Calculated distance to the site's neighbours, substitution energy and change in volume per atom of gallium-doped crystals

For 10 gallium-doped crystals, the distance to the site's neighbours, substitution energy and change in volume per atom were calculated with PET-OMAD-S using UPET, and the results are given below.

```
crystal,crystal structure,defect,mean distance to neighbours (Å),substitution energy (eV),change in volume (%)
GeSiC2,R3m,"Ga-doped, cell of 28 atoms",2.04,0.79,1.018
HfSiC2,R3m,"Ga-doped, cell of 28 atoms",2.13,1.32,1.109
Si2Ge2SnC,Cm,"Ga-doped, cell of 36 atoms",2.33,-0.42,-1.418
Si3Ge,R3m,"Ga-doped, cell of 48 atoms",2.37,0.30,0.085
Si,diamond,"Ga-doped, cell of 32 atoms",2.37,0.31,0.504
LaNi2SiSn,I4mm,"Ga-doped, cell of 25 atoms",2.49,0.46,1.018
TiTaSi4,Amm2,"Ga-doped, cell of 30 atoms",2.62,0.14,0.374
V6OsGe,Pm-3,"Ga-doped, cell of 32 atoms",2.66,0.62,0.119
CuAu5Sn6,C2/m,"Ga-doped, cell of 36 atoms",2.82,0.43,0.166
LiSb,P4/mmm,"Ga-doped, cell of 32 atoms",3.13,1.26,0.850
```

Crystals with a larger change in volume per atom mostly have a higher substitution energy as well. The tendency does not hold for Ga-doped Si and Ga-doped V6OsGe. Although the change in volume per atom of Ga-doped Si, 0.504 %, is larger than that of Ga-doped V6OsGe, 0.119 %, its substitution energy of 0.31 eV is lower than the 0.62 eV of Ga-doped V6OsGe. At 1.109 %, the change in volume per atom of Ga-doped HfSiC2 is the largest in the table. The smallest is that of Ga-doped Si2Ge2SnC, at -1.418 %.

The defects are in the neutral charge state, and their energies are given for exchange of atoms with the pure elements.